**Minimum optical phonon frequency, maximum zone-centre phonon frequency without LO shift, lattice parameter a and density across crystals of space group Pmm2 that contain oxygen**

We calculated minimum optical phonon frequency, maximum zone-centre phonon frequency without LO shift, lattice parameter a and density for 18 crystals of space group Pmm2 that contain oxygen with MACE-MPA-0+D3(BJ), using MACE 0.3.16. The table gives the results.

```
crystal    min. optical phonon at Γ (cm⁻¹)  max. phonon at Γ, no LO shift (cm⁻¹)  a (Å)  density (g/cm³)
ScPb2BiO6                            -71.5                                616.27   4.18             8.53
LiZr2BiO6                           -107.3                                766.30   4.06             5.65
Sr2ScNbO6                           -106.9                                778.94   4.06             4.98
ScNbPb2O6                            -96.2                                708.88   4.06             7.65
ScTaPb2O6                            -75.3                                724.80   4.06             8.81
Sr2HfTiO6                           -144.8                                798.95   4.04             6.29
BaSrTi2O6                            -56.0                                769.50   3.95             5.52
ZrGePb2O6                             22.1                                680.89   3.95             7.95
ZnSn3O4                               61.9                                529.46   3.93             5.60
Ca2ZrTiO6                             84.0                                769.18   3.90             3.86
Mg2ZrTiO6                             36.5                                836.27   3.83             3.43
BaTiSO2                              -70.0                                704.95   3.76             4.72
Mg2ZrGeO6                            -89.9                                738.09   3.73             3.95
Mg2ZrSiO6                           -128.3                                883.39   3.66             3.63
ZrHf3O8                               66.7                                703.14   3.59             9.35
LiInSn2O6                             50.4                                696.51   3.49             5.42
HfTi2VO8                            -122.0                                702.53   3.46             6.24
TiHgCl2O2                           -181.5                                470.01   3.35             5.18
```

There is no evident relation between the maximum zone-centre phonon frequency without LO shift and the minimum optical phonon frequency among the crystals listed. For BaSrTi2O6 and Ca2ZrTiO6, the maximum zone-centre phonon frequency without LO shift is nearly equal (769.50 cm⁻¹, 769.18 cm⁻¹), whereas the minimum optical phonon frequency is clearly not (-56.0 cm⁻¹, 84.0 cm⁻¹). Ca2ZrTiO6 has the highest minimum optical phonon frequency in the table, 84.0 cm⁻¹. The lowest minimum optical phonon frequency, -181.5 cm⁻¹, belongs to TiHgCl2O2.

Negative frequencies in the table denote imaginary modes, so the structure is not stable in this form.